The following table gives the elastic constant C12, entropy at 298 K, Young's modulus and elastic constant C13 for 16 crystals of two elements. These values come from PBEsol calculations carried out in VASP.

```
crystal  structure  C12 (GPa)  entropy at 298 K (J/(K·mol of atoms))  Young's modulus (GPa)  C13 (GPa)
WC         WC type     244.68                                   15.8                 714.39        190
TaN         I4_1md     174.66                                   17.2                 649.08        165
IrRu        P4/mmm     134.32                                   32.2                 605.17        245
WB        I4_1/amd     246.97                                   20.6                 542.70        244
VSi2        P6_422      62.10                                   18.6                 369.42         79
PdRu        P4/mmm     184.01                                   33.9                 331.13        213
Ni2B        I4/mcm     232.22                                   20.8                 297.56        190
TaMo        P4/nmm     166.66                                   32.0                 269.43        170
VSe        WC type      81.00                                   26.5                 246.51         97
Hf2Cu       I4/mmm      76.85                                   41.1                 157.90        104
Hg2Ir       P4/mmm      37.98                                   46.2                 140.02        103
HfPd2       I4/mmm     195.88                                   40.5                 118.27        136
Al3Ag         R-3m      63.57                                   30.8                  91.50         78
ZnS         P6_3mc      60.31                                   29.4                  90.18         47
AlAg     NiAs type      97.63                                   35.6                  83.55         70
CaGe2    CdI2 type      43.68                                   36.1                  73.31         33
```

WC has the highest Young's modulus in the table, and CaGe2 has the lowest Young's modulus. Crystals with a higher Young's modulus tend to have a higher elastic constant C13 as well. TaN departs from this trend. Its Young's modulus is higher than that of PdRu (649.08 GPa against 331.13 GPa), yet its elastic constant C13 is lower (165 GPa against 213 GPa). A further exception involves VSi2 and HfPd2: VSi2 has the higher Young's modulus (369.42 GPa against 118.27 GPa for HfPd2), while its elastic constant C13 (79 GPa) is lower than that of HfPd2 (136 GPa).